The band gaps in this table were calculated for 8 crystals of three elements with GLLB-SC. The calculations were run in GPAW. Structural relaxation had been done earlier, with PBEsol. The mean atomic mass is taken from the formula of each crystal, not from the calculations.

| crystal | structure | band gap (eV) | mean atomic mass (u) |
|---|---|---|---|
| GaAlN2 | Pm | 3.517 | 31 |
| NaNbO3 | R3c | 4.988 | 33 |
| CsAsF6 | R-3 | 9.049 | 40 |
| TaAlO4 | P2/c | 6.260 | 45 |
| KNa2Sb | Heusler | 2.527 | 52 |
| Ga3AsP2 | I-4m2 | 2.266 | 58 |
| Ga4Te3Se3 | C2 | 1.118 | 90 |
| TaCu3Te4 | P-43m | 1.696 | 110 |

- In general, the band gap tends to be smaller where the mean atomic mass is higher, though not in every case.
- CsAsF6 goes against this trend. Its mean atomic mass is higher than that of GaAlN2, 40 u against 31 u. Yet its band gap is larger, 9.049 eV against 3.517 eV.
- Among these crystals, CsAsF6 has the largest band gap, at 9.049 eV, and Ga4Te3Se3 the smallest, at 1.118 eV.